For 9 crystals of the Cu3Au type that contain lead, the bulk modulus, formation energy and mean nearest-neighbour distance listed here were obtained from calculations with PBEsol, carried out in VASP.

| crystal | bulk modulus (GPa) | formation energy (eV/atom) | mean nearest-neighbour distance (Å) |
|---|---|---|---|
| Ni3Pb | 168.65 | 0.10 | 2.6515 |
| Pd3Pb | 159.78 | -0.30 | 2.8554 |
| Au3Pb | 110.67 | 0.08 | 3.0252 |
| Ag3Pb | 87.34 | 0.09 | 3.0061 |
| Zn3Pb | 57.54 | 0.23 | 2.9927 |
| LaPb3 | 55.19 | -0.49 | 3.4514 |
| CdPb3 | 48.09 | 0.04 | 3.4163 |
| AlPb3 | 47.68 | 0.16 | 3.3913 |
| MgPb3 | 46.01 | -0.03 | 3.4059 |

The bulk modulus ranges from 46.01 GPa for MgPb3 to 168.65 GPa for Ni3Pb. In general, a larger mean nearest-neighbour distance is accompanied by a lower bulk modulus, though the relation is not strict. Compare Au3Pb and Zn3Pb: the mean nearest-neighbour distance is larger for Au3Pb (3.0252 Å against 2.9927 Å), whereas the bulk modulus of Au3Pb is higher (110.67 GPa against 57.54 GPa). This does not follow the tendency.